Worked example: mean nearest-neighbour distance and maximum zone-centre phonon frequency without LO shift of crystals that contain zinc

Let us work through a set of 12 crystals that contain zinc. Their mean nearest-neighbour distance and maximum zone-centre phonon frequency without LO shift were calculated with UPET 0.3.1 at the PET-OMAD-S level and are listed below. The mean atomic mass listed here follows from the formula and does not depend on the calculations.

| crystal | structure | mean nearest-neighbour distance (Å) | mean atomic mass (u) | max. phonon at Γ, no LO shift (cm⁻¹) |
|---|---|---|---|---|
| ZnHgTeSe | Pmm2 | 2.566 | 118 | 185.6 |
| ScZn | CsCl type | 2.858 | 55 | 201.9 |
| Zn2Cd2TeSe3 | Pm | 2.511 | 90 | 207.3 |
| ZnHgS2 | Cm | 2.391 | 83 | 325.9 |
| ZnCdSnTe3 | P3m1 | 2.777 | 113 | 167.5 |
| Zn2Hg2Te3Se | R3m | 2.639 | 124 | 186.5 |
| Zn4TeSe3 | Cm | 2.458 | 78 | 220.8 |
| Zn2Cd4TeS5 | P3m1 | 2.446 | 72 | 322.5 |
| LiZnCu2 | Heusler | 2.502 | 50 | 427.8 |
| CdZnS2 | R3m | 2.371 | 60 | 322.3 |
| ZnPbSeS | P3m1 | 2.488 | 96 | 296.3 |
| Zn2TeS | R3m | 2.399 | 73 | 296.3 |

Here the two properties run against each other: where the mean nearest-neighbour distance is larger, the maximum zone-centre phonon frequency without LO shift is usually lower. A departure from this is found for LiZnCu2 and Zn2TeS. Although the mean nearest-neighbour distance of LiZnCu2 is larger (2.502 Å versus 2.399 Å), its maximum zone-centre phonon frequency without LO shift is higher (427.8 cm⁻¹ versus 296.3 cm⁻¹). Reading down the mean nearest-neighbour distance column, ScZn has the largest value at 2.858 Å, and CdZnS2 has the smallest at 2.371 Å.